Calculated density of states near the Fermi level and maximum atomic spin moment for point defects in crystals that contain palladium

For 11 point defects in crystals that contain palladium I calculated the density of states near the Fermi level and maximum atomic spin moment with PBE, using FLEUR, and collected the results below. Before these calculations, the structures had been relaxed with PBEsol.

```
crystal,crystal structure,defect,DOS within 0.4 eV of the Fermi level (states/eV per atom),max. spin moment of an atom (μB)
MnFePdSi,F-43m,25% Pt,0.46,3.15
MnFe2Ni5Pd4,Pmm2,20% Co,0.80,3.48
FeCoNiPd,Pmmm,25% Ag,0.93,2.92
FePd,R-3m,25% Ni,0.93,2.85
CoPd,P3m1,25% Fe,0.94,2.88
Co2Pd,Immm,25% Ni,1.03,1.89
Fe6Co3Ni2Pd,Cmmm,16.7% Ru,1.09,2.64
CoNiPd,P3m1,25% Ag,1.16,1.89
Co4PdPt3,Cmmm,16.7% Ni,1.16,1.87
Ni5Pd2Pt,P4/mmm,25% Fe,1.29,2.92
NiPd,R-3m,12.5% In,1.32,0.74
```

MnFe2Ni5Pd4 with 20% Co has the largest maximum atomic spin moment in the table at 3.48 μB, and NiPd with 12.5% In the smallest at 0.74 μB. Crystals with a larger maximum atomic spin moment mostly have a lower density of states near the Fermi level, though not in every case. Compare Ni5Pd2Pt with 25% Fe and Co2Pd with 25% Ni: Ni5Pd2Pt with 25% Fe has a maximum atomic spin moment of 2.92 μB and Co2Pd with 25% Ni one of 1.89 μB, so Ni5Pd2Pt with 25% Fe has the larger maximum atomic spin moment. Its density of states near the Fermi level is higher, though: 1.29 states/eV per atom for Ni5Pd2Pt with 25% Fe, 1.03 states/eV per atom for Co2Pd with 25% Ni. Look at CoPd with 25% Fe and Ni5Pd2Pt with 25% Fe: maximum atomic spin moment of 2.88 μB and 2.92 μB, nearly equal, density of states near the Fermi level of 0.94 states/eV per atom and 1.29 states/eV per atom, clearly not. For the 5 crystals that contain iron, the maximum atomic spin moment averages 3.01 μB. The others average 2.03 μB.